Crystals of space group Pmmm that contain nickel: net spin moments per atom

Below are 6 crystals of space group Pmmm that contain nickel with their net spin moments per atom, calculated with AM05 using SIESTA 5.4.2. All structures had been relaxed with PBEsol before these calculations. The mean atomic mass is not a calculated result. It follows from the formula.

```
crystal	mean atomic mass (u)	net moment per atom (μB)
FeCoNi2Pt4	126.56	0.91
FeNiPt2	126.17	1.02
MnInNiRh	82.84	1.14
Fe3Ni4Pt	74.67	1.37
MnGaNiRh	71.57	1.10
MnCoNi2	57.81	0.00
```

The net spin moment per atom is largest for Fe3Ni4Pt (1.37 μB) and smallest for MnCoNi2 (0.00 μB). In this set, the net spin moment per atom and the mean atomic mass seem to vary independently of each other.